## Calculated maximum gap near the Fermi level and maximum shift of a host atom of point defects in crystals that contain aluminium

For 10 point defects in crystals that contain aluminium, the table gives the maximum gap near the Fermi level and maximum shift of a host atom. These are calculated values, obtained with PBE in the unnamed code.

| crystal | crystal structure | defect | max. gap near the Fermi level (eV) | max. shift of a host atom (Å) |
|---|---|---|---|---|
| Y2Sc3AlN6 | C2/m | N vacancy (site 1 of 2), cell of 35 atoms | 0.266 | 0.2 |
| Al3Ga3Bi2As4 | Cm | As interstitial, cell of 49 atoms | 0.271 | 2.2 |
| AlCuO2 | P6_3/mmc | Al-on-Cu antisite, −2.4% biaxial strain in the (0001) plane, cell of 32 atoms | 0.640 | 0.0 |
| AlGaCu2S4 | I-4 | Al-on-Ga antisite, cell of 32 atoms | 1.181 | 0.0 |
| YSc2Al2InN6 | P1 | Sc vacancy (site 2 of 2), cell of 35 atoms | 1.889 | 0.5 |
| ScAlGa6O12 | P1 | O vacancy (site 3 of 12), cell of 39 atoms | 2.421 | 0.3 |
| ScAl2InO6 | R3 | In vacancy, cell of 39 atoms | 3.203 | 0.2 |
| YAlO3 | R32 | Al vacancy, cell of 39 atoms | 3.987 | 1.2 |
| Al3GaO6 | R3 | Ga-on-Al antisite (site 2 of 3), cell of 70 atoms | 4.479 | 0.1 |
| Al2O3 | R-3c | O interstitial, cell of 41 atoms | 4.813 | 0.7 |

If you sort the entries by maximum gap near the Fermi level, the maximum shift of a host atom does not follow any clear pattern. The N vacancy in Y2Sc3AlN6 and the As interstitial in Al3Ga3Bi2As4 are almost equal in maximum gap near the Fermi level, at 0.266 eV and 0.271 eV. In maximum shift of a host atom they are clearly apart, at 0.2 Å and 2.2 Å.